**Density and density of states near the Fermi level across a set of crystals of space group I4/mmm**

Listed below are density and density of states near the Fermi level of 9 crystals of space group I4/mmm. Every value was calculated with PBEsol using VASP.

| crystal | density (g/cm³) | DOS within 0.2 eV of the Fermi level (states/eV per atom) |
|---|---|---|
| ZnRe2 | 17.1 | 0.38 |
| Na2Mg5Sn3 | 3.4 | 0.33 |
| LaMn2Si2 | 6.1 | 0.59 |
| Zr2NbO6 | 6.5 | 0.51 |
| Al3In | 4.4 | 0.45 |
| CuAg2BN2 | 6.7 | 0.41 |
| Au3IBr2 | 10.4 | 0.41 |
| Ce2AsO2 | 7.2 | 1.71 |
| PtBi2 | 13.9 | 0.45 |

In this table the density and the density of states near the Fermi level show no clear relation. With 17.1 g/cm³, ZnRe2 has the highest density in the table, while Na2Mg5Sn3 has the lowest, 3.4 g/cm³.